### Distance to the site's neighbours, change in volume per atom and substitution energy of point defects in crystals that contain tellurium

The table lists 12 point defects in crystals that contain tellurium with their distance to the site's neighbours, change in volume per atom and substitution energy. Every value comes from my PBE+D3(BJ) calculations in GPAW.

\begin{tabular}{lrrrrr}
\hline
crystal & crystal structure & defect & mean distance to neighbours (Å) & change in volume (\%) & substitution energy (eV) \\
\hline
ZrTiTe2Se2 & Pm & Cl-doped, cell of 24 atoms & 2.6113 & 0.308 & -0.6 \\
NbWTeS3 & P3m1 & Cl-doped, cell of 24 atoms & 2.5511 & 2.171 & -0.5 \\
TiSnTe4 & P3m1 & In-doped, cell of 24 atoms & 2.9091 & -0.496 & -0.1 \\
BiTe & P-3m1 & Sn-doped, cell of 36 atoms & 3.1345 & -0.326 & 0.0 \\
WMoTe2S2 & P3m1 & As-doped, cell of 36 atoms & 2.5689 & -1.370 & 0.3 \\
Ga4TeSe2S & P3m1 & In-doped, cell of 32 atoms & 2.7068 & 1.045 & 0.4 \\
GaIn3Te2Se2 & P3m1 & As-doped, cell of 32 atoms & 2.4789 & -2.154 & 0.7 \\
Ga2In2TeSe3 & P3m1 & Sn-doped, cell of 32 atoms & 2.7603 & 1.818 & 0.9 \\
Mo2TeS3 & P3m1 & Bi-doped, cell of 24 atoms & 2.9018 & -0.024 & 1.2 \\
Mo4TeSeS6 & P3m1 & Cl-doped, cell of 36 atoms & 2.5118 & 0.039 & 1.2 \\
Al4TeSeS2 & P3m1 & Hg-doped, cell of 32 atoms & 2.6471 & -0.649 & 1.5 \\
ZrHfTeSe3 & Pm & In-doped, cell of 24 atoms & 2.8045 & 0.645 & 3.2 \\
\hline
\end{tabular}

Sn-doped BiTe comes out on top in distance to the site's neighbours at 3.1345 Å, while As-doped GaIn3Te2Se2 sits at the bottom with 2.4789 Å. Change in volume per atom and distance to the site's neighbours don't seem to be connected here in any obvious way. The defects are neutral, and their energies are for atoms exchanged with the pure elements.